Results for crystals that contain magnesium, band gaps

Below are the band gaps for 8 crystals that contain magnesium, calculated with optB88-vdW as implemented in VASP 6.6.1. The geometries used here come from an earlier relaxation with r2SCAN. The mean atomic mass in the table is not a calculated result but follows directly from the formula.

| crystal | structure | mean atomic mass (u) | band gap (eV) |
|---|---|---|---|
| MgGaAu2 | P6_3/mmc | 122.0 | 0.00 |
| MgAlAu2 | P6_3/mmc | 111.3 | 0.00 |
| MgZnCd2Se4 | Cm | 78.8 | 0.95 |
| MgSiAs2 | I-42d | 50.6 | 1.27 |
| MgCdTe2 | Pmc2_1 | 98.0 | 1.42 |
| MgZn2O3 | Cmc2_1 | 33.8 | 1.53 |
| MgZrTiO5 | Cmc2_1 | 30.4 | 3.29 |
| CaMgC2O6 | R-3 | 18.4 | 5.17 |

Averaged over the 3 entries that contain oxygen, the band gap is 3.33 eV, while the remaining crystals average 0.73 eV. The band gap and the mean atomic mass broadly run against each other here: where the first is larger, the second is usually lower. One pair that goes against the trend is MgCdTe2 and MgZnCd2Se4. The band gap is 1.42 eV for MgCdTe2 and 0.95 eV for MgZnCd2Se4, while the mean atomic mass is 98.0 u and 78.8 u, so the mean atomic mass of MgCdTe2 is higher despite its larger band gap.